# Summary of maximum atomic spin moment and work function across films with (110) faces

The table lists maximum atomic spin moment and work function for 10 films with (110) faces, calculated with AM05 in SIESTA 5.4.2. Before these runs, all structures were relaxed using PBEsol.

```
crystal        crystal structure                    film  max. spin moment of an atom (μB)  work function (eV)
FeNi(110)                 P4/mmm                   8.7 Å                             2.939               4.211
MnInNi2(110)             Heusler                   4.2 Å                             3.820               4.239
VNiSi(110)          half-Heusler                   5.7 Å                             0.489               4.360
FeCo2Ni3(110)               P4mm                   6.9 Å                             2.999               4.439
CoGe(110)              CsCl type                  12.2 Å                             0.605               4.459
VAlFeCo(110)               F-43m                   8.0 Å                             0.341               4.463
Co2Ni(110)                I4/mmm                   8.6 Å                             1.835               4.508
Co5Pd(110)                P4/mmm                   5.4 Å                             1.929               4.584
MnCoNiPt(110)                  –  8 Å, Mn at the surface                             3.718               4.700
FePt(110)                 P4/mmm                   3.8 Å                             3.164               4.857
```

The work function ranges from 4.211 eV for FeNi(110) to 4.857 eV for FePt(110). Across these entries the maximum atomic spin moment and the work function vary without a clear pattern between them. Crystals that contain nickel, 6 in all, show a mean work function of 4.410 eV. For the others the mean is 4.591 eV.